Films with (11-20) faces: calculated ionisation energy, minimum direct gap and electron affinity

Calculations with PBE+D3 in Quantum ESPRESSO 7.5 provide the ionisation energy, minimum direct gap and electron affinity of the 11 films with (11-20) faces compiled below. Structural relaxation preceded the calculations and was carried out with PBEsol.

| crystal | crystal structure | film | ionisation energy (eV) | minimum direct gap (eV) | electron affinity (eV) |
|---|---|---|---|---|---|
| In2AsN(11-20) | P3m1 | 7.7 Å | 4.896 | 0.486 | 4.50 |
| LiAlS2(11-20) | R3m | 11.3 Å | 5.946 | 2.417 | 3.71 |
| Al2PN(11-20) | R3m | 8.6 Å | 4.970 | 0.981 | 4.28 |
| AlInO3(11-20) | R3m | 9.7 Å | 5.679 | 1.464 | 4.27 |
| CdHgTeS(11-20) | R3m | 8.7 Å | 5.326 | 0.914 | 4.41 |
| CdHgTeSe(11-20) | R3m | 8.9 Å | 5.227 | 0.820 | 4.41 |
| CdZnS2(11-20) | P3m1 | 7.9 Å | 6.110 | 2.220 | 3.89 |
| LiAlO2(11-20) | R-3m | 8.4 Å | 5.799 | 3.535 | 2.26 |
| ZnCdTe2(11-20) | R3m | 8.9 Å | 5.249 | 1.643 | 3.61 |
| GaInSb2(11-20) | P3m1 | 8.9 Å | 4.734 | 1.126 | 3.79 |
| Mg3P2(11-20) | P-3m1 | 12.4 Å | 4.293 | 0.969 | 3.32 |

- Across the table, minimum direct gap and ionisation energy tend to increase together: crystals with a larger minimum direct gap mostly have a higher ionisation energy.
- The tendency does not hold for GaInSb2(11-20) relative to CdHgTeS(11-20): with 1.126 eV against 0.914 eV, GaInSb2(11-20) has the larger minimum direct gap, but its ionisation energy of 4.734 eV is lower than that of CdHgTeS(11-20), 5.326 eV.
- LiAlO2(11-20) and CdZnS2(11-20) do not follow the tendency either. The minimum direct gap of LiAlO2(11-20) (3.535 eV) is larger than that of CdZnS2(11-20) (2.220 eV), and the ionisation energy of LiAlO2(11-20) (5.799 eV) is nevertheless lower than that of CdZnS2(11-20) (6.110 eV).
- CdZnS2(11-20) has the highest ionisation energy in the table (6.110 eV), and Mg3P2(11-20) the lowest ionisation energy (4.293 eV).